Calculated effective hole mass, minimum direct gap and volume per atom of crystals that contain aluminium

The table below lists the effective hole mass, minimum direct gap and volume per atom of 12 crystals that contain aluminium, calculated with PBE in VASP 6.6.1.

\begin{tabular}{lrrrr}
\hline
crystal & structure & hole mass (mₑ) & minimum direct gap (eV) & volume per atom (Å³) \\
\hline
ScAl3N4 & Cm & 2.987 & 3.700 & 11.579 \\
Al4GaBN6 & P3m1 & 0.726 & 3.422 & 10.097 \\
YAl5N6 & P3m1 & 0.928 & 2.660 & 11.750 \\
MgAlInO4 & Imma & 1.466 & 2.562 & 11.493 \\
NaAlH4 & I-4m2 & 0.920 & 2.278 & 12.223 \\
LuAlS3 & C2/m & 0.552 & 1.923 & 21.076 \\
AlBiO3 & P6\_3/mmc & 1.266 & 1.592 & 13.169 \\
Al2Ga3AsP4 & Imm2 & 0.335 & 1.407 & 21.388 \\
LuAlN2 & I4\_1/amd & 0.400 & 1.374 & 11.274 \\
Al4GaAs5 & Imm2 & 0.193 & 1.364 & 23.590 \\
AlGaBP3 & Imm2 & 0.285 & 0.837 & 17.558 \\
LuTa2AlSe8 & Cm & 0.534 & 0.537 & 26.807 \\
\hline
\end{tabular}

Crystals with a larger minimum direct gap mostly have a smaller volume per atom. This does not hold for NaAlH4 and LuAlN2. The minimum direct gap of NaAlH4 is larger (2.278 eV against 1.374 eV), while its volume per atom is larger (12.223 Å³ against 11.274 Å³). Taking only the 4 crystals that contain nitrogen, the mean volume per atom comes to 11.175 Å³. The remaining crystals give 18.413 Å³.